## Results for crystals of space group P4/mmm that contain oxygen: maximum instantaneous d-shell moment and maximum lasting d-shell moment

Using w2dynamics with PBEsol+DMFT, we computed maximum instantaneous d-shell moment and maximum lasting d-shell moment for 9 crystals of space group P4/mmm that contain oxygen. The values follow. Prior to these runs, each structure was relaxed with r2SCAN. DMFT describes the paramagnet at 600 K. The mean atomic mass is not a calculated result but follows from the formula. Some of these crystals exist only on paper, and calculations of this kind do not show which can be made.

| crystal | max. instantaneous moment of a d shell (μB) | mean atomic mass (u) | max. lasting moment of a d shell (μB) |
|---|---|---|---|
| BaTiAl2O6 | 1.183 | 33.52 | 0.0 |
| SrCuO2 | 0.753 | 45.79 | 0.2 |
| SrCu3O4 | 0.929 | 42.78 | 0.8 |
| MgCuO2 | 0.959 | 29.96 | 0.9 |
| ZnCuO2 | 0.963 | 40.23 | 0.9 |
| LaTiAl2O6 | 1.273 | 33.67 | 1.0 |
| CaNiO2 | 1.834 | 32.69 | 1.8 |
| MgFeO2 | 3.858 | 28.04 | 3.8 |
| SrLuFe2O5 | 4.153 | 50.47 | 4.1 |

Broadly, a crystal with a larger maximum lasting d-shell moment also has a larger maximum instantaneous d-shell moment. Compared with BaTiAl2O6, SrCu3O4 has a larger maximum lasting d-shell moment (0.8 μB, 0.0 μB) and still a smaller maximum instantaneous d-shell moment (0.929 μB, 1.183 μB).

Crystals that contain copper (4 in all) average 0.7 μB in maximum lasting d-shell moment, against 2.1 μB for the remaining ones. With 4.1 μB, SrLuFe2O5 tops the table in maximum lasting d-shell moment. At the bottom is BaTiAl2O6, with 0.0 μB.